We ran PET-OMat-S calculations in UPET for 14 point defects in crystals that contain niobium, and the table shows the resulting defect formation energy and maximum shift of a host atom.

| crystal | crystal structure | defect | defect formation energy (eV) | max. shift of a host atom (Å) |
|---|---|---|---|---|
| ScNbInC | P-6m2 | In vacancy (next to 6 In and 6 Sc), cell of 31 atoms | 1.59 | 0.031 |
| Nb3Pt | Pm-3n | Pt-on-Nb antisite, cell of 32 atoms | -0.77 | 0.041 |
| Hf3TiNbC5 | R3m | Ti-on-Hf antisite (site 1 of 3), cell of 30 atoms | 0.45 | 0.050 |
| NbAlRu2 | P4/mmm | Ru vacancy, cell of 31 atoms | 2.35 | 0.082 |
| Hf2Nb2PC2N | I4/mmm | P vacancy, cell of 31 atoms | -0.25 | 0.096 |
| Zr3NbN4 | I4/mmm | Zr vacancy (site 3 of 3), cell of 31 atoms | 2.77 | 0.117 |
| LaYNb2O8 | C2 | Cu interstitial, cell of 25 atoms | 3.12 | 0.195 |
| NbAlMoC | P-6m2 | C interstitial, cell of 33 atoms | 1.04 | 0.197 |
| NbSiC2 | P6_3mc | Si-on-Nb antisite, cell of 32 atoms | -0.11 | 0.231 |
| ZrNb3C4 | R-3m | B interstitial, cell of 33 atoms | 2.96 | 0.481 |
| LiNbO3 | R-3 | Nb vacancy, cell of 39 atoms | 15.18 | 0.530 |
| TaNbVC3 | P3m1 | C interstitial, cell of 25 atoms | 4.92 | 0.558 |
| NbS | NiAs type | C interstitial, cell of 37 atoms | 3.07 | 0.652 |
| Na2TaNbO6 | C2 | Nb interstitial, cell of 31 atoms | 3.46 | 2.699 |

There is a general trend in the table for the maximum shift of a host atom to be larger where the defect formation energy is higher. The trend does not hold for the In vacancy in ScNbInC and the P vacancy in Hf2Nb2PC2N. The In vacancy in ScNbInC has a higher defect formation energy than the P vacancy in Hf2Nb2PC2N (1.59 eV and -0.25 eV). Its maximum shift of a host atom of 0.031 Å is still smaller than the 0.096 Å of the P vacancy in Hf2Nb2PC2N. At the upper end of the defect formation energy range is the Nb vacancy in LiNbO3, with 15.18 eV. At the lower end is the Pt-on-Nb antisite in Nb3Pt, with -0.77 eV.